### Surface energy and mean nearest-neighbour distance of films that contain selenium

For 16 films that contain selenium, the surface energy and mean nearest-neighbour distance were calculated with PET-OMAD-S. The calculations were run in UPET, and the results are collected in the table below.

```
crystal	crystal structure	film	surface energy (J/m²)	mean nearest-neighbour distance (Å)
ZrSiSe(100)	P4/nmm	7.2 Å	1.641	2.6143
Ti2SeS(100)	Imm2	6.7 Å	1.522	2.4389
Pb3SeS2(001)	Immm	6.3 Å	0.699	2.9295
SnPbSeS(11-20)	R3m	6.3 Å	0.520	2.6607
TlCu2Se2(101)	I4/mmm	11.0 Å	0.366	2.5510
Mg4TeSe3(11-20)	R3m	4.3 Å	0.360	2.5261
Cd3TeSeS(010)	Imm2	6.6 Å	0.334	2.5739
TaInSe2S2(001)	P2_1/c	6.3 Å	0.319	2.4062
ZnCdTeSe(11-20)	R3m	8.6 Å	0.311	2.5023
ZnCdSeS(11-20)	P3m1	6.1 Å	0.301	2.3720
CdSe(11-20)	wurtzite	8.6 Å	0.298	2.5825
CsBSe3(001)	P2_1/c	11.8 Å	0.285	2.3361
SrMgSe2(110)	P4/mmm	8.9 Å	0.266	2.7957
Cd3Te2Se(11-20)	P3m1	8.9 Å	0.249	2.6826
LiAsSe2(110)	C2/m	16.2 Å	0.159	2.4609
ZnHgTeSe(11-20)	P3m1	6.4 Å	0.136	2.5196
```

The mean nearest-neighbour distance and the surface energy appear to vary independently of each other within this set. The surface energy ranges from 0.136 J/m² for ZnHgTeSe(11-20) to 1.641 J/m² for ZrSiSe(100). Ti2SeS(100) and LiAsSe2(110) have nearly the same mean nearest-neighbour distance, at 2.4389 Å and 2.4609 Å. Their surface energies, however, differ clearly: 1.522 J/m² and 0.159 J/m².